### Films with (010) faces: density of states near the Fermi level and work function

This memo covers 7 films with (010) faces. Their density of states near the Fermi level and work function were calculated with Quantum ESPRESSO using AM05, and the results are tabulated below. All structures were first relaxed at the PBE level.

| crystal | crystal structure | film | DOS within 0.2 eV of the Fermi level (states/eV per atom) | work function (eV) |
|---|---|---|---|---|
| ScTiN2(010) | Pmmn | 8.8 Å | 0.209 | 2.68 |
| CoPdSi2(010) | P2_1/m | 9.9 Å | 0.394 | 4.66 |
| ZrGe(010) | Pnma | 7.9 Å | 0.521 | 3.48 |
| W3Mo2Si10(010) | Fmmm | 7.9 Å | 0.574 | 4.42 |
| TiSi(010) | Cmmm | 18.8 Å | 0.668 | 3.60 |
| PtOsO4(010) | Cmmm | 12.9 Å | 0.752 | 6.19 |
| TaW(010) | Cmmm | 13.8 Å | 0.859 | 4.72 |

The work function ranges from 2.68 eV for ScTiN2(010) to 6.19 eV for PtOsO4(010). Crystals whose work function is larger mostly show a higher density of states near the Fermi level as well. Compare CoPdSi2(010) with TiSi(010): work function 4.66 eV against 3.60 eV, density of states near the Fermi level 0.394 states/eV per atom against 0.668 states/eV per atom. Here the larger work function comes with a lower density of states near the Fermi level, contrary to the tendency. Although the work function of CoPdSi2(010) (4.66 eV) is close to that of TaW(010) (4.72 eV), their densities of states near the Fermi level differ markedly: 0.394 states/eV per atom against 0.859 states/eV per atom.